Table of formation energy, density and volume per atom for crystals that contain boron

Here are 11 crystals that contain boron with their formation energy, density and volume per atom, calculated with PET-OMAD-S using UPET 0.3.1.

```
crystal     structure  formation energy (eV/atom)  density (g/cm³)  volume per atom (Å³)
AgSnB        P6_3/mmc                      0.8001            7.492                  17.5
InB3As2N2        P3m1                      0.1095            5.492                  12.3
GaB2As3          P3m1                      0.0585            5.349                  16.4
LiInB2C2         Imm2                      0.0202            3.951                  11.7
In2B3N5           R3m                     −0.0999            5.895                   9.4
Si2BP           I-42d                     −0.1919            2.703                  15.0
Ga3In2BN6        P3m1                     −0.2276            6.250                  11.8
GaB2P3          I-4m2                     −0.2587            3.633                  14.0
Ga3In2B3N8         Pm                     −0.2947            6.017                  10.1
ScNbB4         P6/mmm                     −0.9184            5.362                   9.3
ScB2N3           C2/m                     −1.2464            3.433                   8.8
```

The largest volume per atom belongs to AgSnB (17.5 Å³), while ScB2N3 has the smallest (8.8 Å³). On the whole, the formation energy rises with the volume per atom in this table. GaB2P3 and LiInB2C2 go the other way. The volume per atom is 14.0 Å³ for GaB2P3 and 11.7 Å³ for LiInB2C2, so larger for GaB2P3, but the formation energy of GaB2P3 is lower, −0.2587 eV/atom against 0.0202 eV/atom. A mean volume per atom of 10.5 Å³ holds for the 5 crystals that contain nitrogen, compared with 14.0 Å³ for the others.